The table below holds the electron affinity, band gap, mean nearest-neighbour distance and surface energy of 11 films that contain zinc, obtained from PBEsol+D3(BJ) calculations performed in SIESTA.

| crystal | crystal structure | film | electron affinity (eV) | band gap (eV) | mean nearest-neighbour distance (Å) | surface energy (J/m²) |
|---|---|---|---|---|---|---|
| ZnO(10-10) | wurtzite | 8.4 Å | 4.551 | 1.25 | 1.90 | 1.6 |
| ZnCdO2(100) | Pmn2_1 | 6.8 Å | 4.727 | 0.97 | 1.98 | 1.4 |
| Mg4ZnO5(001) | Immm | 14.8 Å | 2.440 | 1.86 | 2.06 | 3.1 |
| ZnHgF4(100) | Cmmm | 7.0 Å | 6.043 | 2.19 | 2.09 | 0.6 |
| MgZnO2(110) | P4/mmm | 12.7 Å | 2.831 | 1.56 | 2.10 | 1.6 |
| Zn3SeS2(100) | Imm2 | 9.6 Å | 3.558 | 2.46 | 2.31 | 0.8 |
| Zn3Cd2S5(11-20) | R3m | 5.9 Å | 3.626 | 2.54 | 2.33 | 0.8 |
| CdZnS2(11-20) | P3m1 | 5.9 Å | 3.643 | 2.53 | 2.35 | 0.7 |
| Zn2AsBr(11-20) | R3m | 4.1 Å | 2.977 | 2.65 | 2.38 | 0.5 |
| ZnSe(110) | zinc blende | 12.0 Å | 3.919 | 1.93 | 2.42 | 0.7 |
| ZnCdSe2(11-20) | R3m | 6.2 Å | 3.720 | 1.85 | 2.47 | 0.7 |

Crystals with a higher surface energy tend to have a smaller mean nearest-neighbour distance. Zn3Cd2S5(11-20) departs from this trend: its surface energy of 0.8 J/m² exceeds the 0.6 J/m² of ZnHgF4(100), yet its mean nearest-neighbour distance of 2.33 Å is larger than the 2.09 Å of ZnHgF4(100). ZnCdSe2(11-20) has the largest mean nearest-neighbour distance in the table at 2.47 Å, while ZnO(10-10) has the smallest at 1.90 Å.